## Point defects in crystals that contain hafnium: maximum shift of a host atom, density of states near the Fermi level and outward shift of the neighbours

Calculated values of the maximum shift of a host atom, density of states near the Fermi level and outward shift of the neighbours follow for 8 point defects in crystals that contain hafnium. The method is r2SCAN, and the program is the unnamed code.

| crystal | crystal structure | defect | max. shift of a host atom (Å) | DOS within 0.4 eV of the Fermi level (states/eV per atom) | mean outward shift of neighbours (Å) |
|---|---|---|---|---|---|
| ZrHf2CN2 | P3m1 | Hf vacancy (next to 3 C and 3 N), cell of 23 atoms | 0.127 | 0.15 | 0.1 |
| Zr7HfN8 | C2/m | Zr vacancy (site 3 of 4), cell of 31 atoms | 0.142 | 0.27 | 0.1 |
| HfTi2CN2 | I4/mmm | Ti vacancy, cell of 29 atoms | 0.171 | 0.27 | 0.1 |
| Hf2Ti4C3N3 | C2 | C vacancy (site 2 of 3), cell of 35 atoms | 0.140 | 0.29 | 0.1 |
| HfN | rock salt | N vacancy, cell of 31 atoms | 0.043 | 0.30 | 0.0 |
| HfTa4C5 | R-3m | C vacancy (site 1 of 3), cell of 39 atoms | 0.067 | 0.30 | 0.1 |
| Zr2Hf2TiN5 | R3m | Hf-on-Ti antisite, cell of 40 atoms | 0.045 | 0.32 | 0.0 |
| ZrHfSbAs | P6_3mc | Sb vacancy, cell of 31 atoms | 0.072 | 0.39 | 0.0 |

- Highest value of density of states near the Fermi level: the Sb vacancy in ZrHfSbAs, 0.39 states/eV per atom. Lowest value: the Hf vacancy in ZrHf2CN2, 0.15 states/eV per atom.
- The outward shift of the neighbours tends to fall as the density of states near the Fermi level rises.
- Averaged over the 4 crystals that contain carbon, the density of states near the Fermi level is 0.25 states/eV per atom. Averaged over the others, it is 0.32 states/eV per atom.